**Crystals that contain iron: computed maximum atomic spin moment and degree of spin polarisation near the Fermi level**

Below are the maximum atomic spin moment and degree of spin polarisation near the Fermi level of 9 crystals that contain iron. These were computed, not measured. We used WC as run in GPAW 26.7.0. A prior relaxation with PBEsol supplied the crystal structures. The mean atomic mass came from the formula alone, not from the calculations.

| crystal | structure | mean atomic mass (u) | max. spin moment of an atom (μB) | degree of spin polarisation (%) |
|---|---|---|---|---|
| FeCoPt2 | Pmmm | 126 | 2.87 | 59.5 |
| Fe3Te4 | C2/m | 97 | 2.00 | 7.9 |
| MnFeNi5Pt | P4/mmm | 75 | 3.23 | 33.1 |
| Fe2CoGe | F-43m | 61 | 2.60 | 35.6 |
| Fe2CoNi | P4/mmm | 57 | 2.66 | 74.9 |
| FeCu2SnS4 | I-42m | 54 | 2.84 | 47.9 |
| Fe2Si | I4/mmm | 47 | 1.13 | 31.9 |
| AlGaFe4B4 | Cmmm | 36 | 1.20 | 10.5 |
| FeNiB2 | Amm2 | 34 | 0.95 | 6.6 |

A higher degree of spin polarisation near the Fermi level generally went with a larger maximum atomic spin moment. This was a tendency, not a strict rule. Fe2CoNi went against this. Its degree of spin polarisation near the Fermi level was higher than that of MnFeNi5Pt (74.9 % against 33.1 %). Yet its maximum atomic spin moment was smaller: 2.66 μB against 3.23 μB. MnFeNi5Pt had the largest maximum atomic spin moment in the table, 3.23 μB. FeNiB2 had the smallest, 0.95 μB. The 3 crystals that contain cobalt had a mean maximum atomic spin moment of 2.71 μB. The others averaged 1.89 μB. Not all of these crystals are known to be makeable. Some exist only as calculations.